Using FLEUR and LDA (VWN), we determined the degree of spin polarisation near the Fermi level, maximum atomic spin moment and density of states near the Fermi level of 12 crystals that contain copper. The table summarizes these results. All calculations used structures previously relaxed with PBEsol.

```
crystal,structure,degree of spin polarisation (%),max. spin moment of an atom (μB),DOS within 0.2 eV of the Fermi level (states/eV per atom)
Mn3Cu3Sn2,P4mm,18.79,2.588,0.739
AlCoCu,P3m1,38.58,0.816,0.901
Co2Cu4Pt,R3m,57.43,1.669,0.804
CoCu5AgPt,Pmm2,59.17,1.383,0.820
CoCuPd,P-3m1,61.64,1.702,0.954
Co3NiCu5Pt,P4mm,64.79,1.621,1.111
Co5Ni2Cu,P3m1,64.81,1.673,0.971
CoCu,WC type,67.24,1.512,1.145
Ni2Cu,I4/mmm,68.05,0.462,1.421
Co2Cu,I4/mcm,70.98,1.634,1.155
Ce2CuO4,I4/mmm,73.52,0.552,1.562
Nd2CuO4,I4/mmm,97.53,2.840,2.968
```

The values gave no indication of a clear link between the maximum atomic spin moment and the density of states near the Fermi level. The calculations placed Nd2CuO4 at the top of the range in maximum atomic spin moment, with 2.840 μB, and Ni2Cu at the bottom, with 0.462 μB.